A table of estimated Vickers hardness, bulk modulus and volume per atom for crystals that contain nitrogen

Using the unnamed code with r2SCAN, I calculated the estimated Vickers hardness, bulk modulus and volume per atom of 7 crystals that contain nitrogen, and these are the values.

```
crystal     structure  estimated Vickers hardness (GPa)  bulk modulus (GPa)  volume per atom (Å³)
Si3Sn3N8         Imm2                             17.92                 234                  10.7
SiGe2Sn3N8         Cm                             19.71                 214                  11.3
Ge3Sn3N8         Imm2                             18.86                 206                  11.6
Al3AsN2         I-4m2                             11.10                 143                  13.7
Ga2In5N7          R3m                              9.43                 150                  14.4
Ga3AsN2         I-4m2                             10.53                 133                  14.6
In3AsN2         I-4m2                              4.95                 100                  19.2
```

Si3Sn3N8 has the highest bulk modulus in the table (234 GPa), and In3AsN2 has the lowest bulk modulus (100 GPa). The bulk modulus and the volume per atom tend to run against each other: a higher bulk modulus mostly comes with a smaller volume per atom. One exception is Ga2In5N7: its bulk modulus is higher than that of Al3AsN2 (150 GPa against 143 GPa), yet its volume per atom is larger (14.4 Å³ against 13.7 Å³). Taking the 3 crystals that contain tin separately, I get a mean bulk modulus of 218 GPa. The other crystals average 132 GPa. Replacing one element by the next in its group, as in Al3AsN2 143 GPa, Ga3AsN2 133 GPa, In3AsN2 100 GPa, lowers the bulk modulus at each step.